We calculated the lattice parameter a, density of states near the Fermi level and formation energy of 17 crystals with the antifluorite structure with PBE. The calculations were run in Quantum ESPRESSO, and the results are collected in the table below.

| crystal | a (Å) | DOS within 0.2 eV of the Fermi level (states/eV per atom) | formation energy (eV/atom) |
|---|---|---|---|
| Fe2Ni | 5.49 | 1.111 | 0.463 |
| V2Ni | 5.59 | 1.926 | 0.463 |
| Al2Cu | 5.78 | 0.285 | −0.192 |
| Ti2Co | 5.80 | 1.008 | −0.030 |
| Al2Pt | 5.94 | 0.396 | −0.880 |
| Ga2Pt | 6.01 | 0.423 | −0.568 |
| Al2Au | 6.06 | 0.305 | −0.431 |
| Al2Mo | 6.09 | 0.941 | 0.444 |
| Al2W | 6.10 | 1.153 | 0.666 |
| Zn2Au | 6.11 | 0.376 | −0.145 |
| Si2Sn | 6.56 | 0.613 | 0.751 |
| In2Au | 6.69 | 0.351 | −0.240 |
| Mg2Cd | 6.74 | 0.499 | 0.033 |
| Mg2Sn | 6.81 | 0.090 | −0.192 |
| Mg2Pb | 6.92 | 0.112 | −0.058 |
| Mg2Sb | 6.94 | 0.679 | −0.153 |
| In2Cd | 7.01 | 0.396 | 0.049 |

The highest formation energy in the table belongs to Si2Sn (0.751 eV/atom). The lowest formation energy belongs to Al2Pt (−0.880 eV/atom). The density of states near the Fermi level and the formation energy tend to go together here. Where the density of states near the Fermi level is higher, the formation energy is mostly higher as well. Ga2Pt and Mg2Pb show an exception. The density of states near the Fermi level is higher for Ga2Pt (0.423 states/eV per atom, against 0.112 states/eV per atom for Mg2Pb), yet the formation energy of Ga2Pt is lower: −0.568 eV/atom against −0.058 eV/atom.